# Calculated formation energy and mean nearest-neighbour distance of crystals of space group I4_1/amd

Below are 10 crystals of space group I4_1/amd with their formation energy and mean nearest-neighbour distance. The values come from MACE-MPA-0 calculations run in MACE. The mean atomic mass is given for reference. It is derived from the formula, not computed.

```
crystal  formation energy (eV/atom)  mean nearest-neighbour distance (Å)  mean atomic mass (u)
CuPt                        -0.1152                               2.6688                   129
GaCuSe2                     -0.2557                               2.6398                    73
Al2Cu                       -0.1145                               2.5970                    39
YInN2                       -0.7337                               2.3263                    58
NbRuN2                      -0.2516                               2.1045                    55
MoB                         -0.5175                               2.0925                    53
HfO2                        -3.7289                               2.0721                    70
ZnAg2O4                     -0.4717                               2.0063                    49
TaBiO4                      -2.2650                               1.9560                    76
MgCu2O4                     -1.2363                               1.8688                    31
```

The formation energy mostly follows the mean nearest-neighbour distance. A larger mean nearest-neighbour distance usually comes with a higher formation energy. YInN2 and ZnAg2O4 go against this. Although YInN2 has the larger mean nearest-neighbour distance of the two (2.3263 Å and 2.0063 Å), its formation energy of -0.7337 eV/atom is lower than the -0.4717 eV/atom of ZnAg2O4. With 2.0925 Å and 2.0721 Å, MoB and HfO2 have almost equal mean nearest-neighbour distances. Their formation energies, -0.5175 eV/atom and -3.7289 eV/atom, are clearly apart. At one end of the mean nearest-neighbour distance column stands CuPt with 2.6688 Å. At the other end stands MgCu2O4 with 1.8688 Å.